For 7 crystals of two elements I calculated the elastic constant C12, elastic constant C44 and density with LAK, running the calculations in VASP. The results are in the table that follows.

```
crystal,C12 (GPa),C44 (GPa),density (g/cm³)
Si3Ge (P-4m2),24.3,83.16,3.069
AlSb (wurtzite),32.6,27.18,4.012
InP (wurtzite),53.6,24.43,4.528
GaP (wurtzite),55.4,56.43,3.980
SnC7 (P-43m),142.5,208.85,5.080
TaN (rock salt),144.3,46.00,14.810
GaSb (wurtzite),207.2,21.35,5.167
```

The highest density in the table belongs to TaN, at 14.810 g/cm³, and the lowest to Si3Ge, at 3.069 g/cm³. A higher elastic constant C12 usually goes with a higher density here. GaP and AlSb go against this: with 55.4 GPa against 32.6 GPa, GaP has the higher elastic constant C12, while its density (3.980 g/cm³) is lower than that of AlSb (4.012 g/cm³). A similar elastic constant C12 does not guarantee a similar density. SnC7 has 142.5 GPa and TaN has 144.3 GPa, but their densities are 5.080 g/cm³ and 14.810 g/cm³.